For 9 crystals of two elements, the volume per atom and density were computed at the BLYP+D4 level with the unnamed code. The results are collected in the table. The mean atomic mass given in the table is derived from the formula, not from the calculations.

```
crystal    structure  volume per atom (Å³)  density (g/cm³)  mean atomic mass (u)
ScAl3     Cu3Au type                 16.61             3.15                  31.5
Cu3Au     Cu3Au type                 13.18            12.21                  96.9
MgTe        wurtzite                 32.98             3.82                  76.0
NaBi          P4/mmm                 28.32             6.80                 116.0
GaN      zinc blende                 11.41             6.09                  41.9
SnTe       rock salt                 32.58             6.28                 123.2
InTe       rock salt                 30.85             6.52                 121.2
SnSb       rock salt                 29.35             6.80                 120.2
HfPd       CsCl type                 18.55            12.75                 142.5
```

The density ranges from 3.15 g/cm³ for ScAl3 to 12.75 g/cm³ for HfPd. Crystals with a higher mean atomic mass tend to have a higher density as well. An exception is formed by SnTe and Cu3Au: the mean atomic mass of SnTe (123.2 u) is higher than that of Cu3Au (96.9 u), yet its density (6.28 g/cm³) is lower than that of Cu3Au (12.21 g/cm³). Density is given by the mean atomic mass divided by the volume per atom. For SnTe, the heavier atoms are more than offset by a volume per atom of 32.58 Å³, against 13.18 Å³ for Cu3Au, so SnTe is less dense than Cu3Au.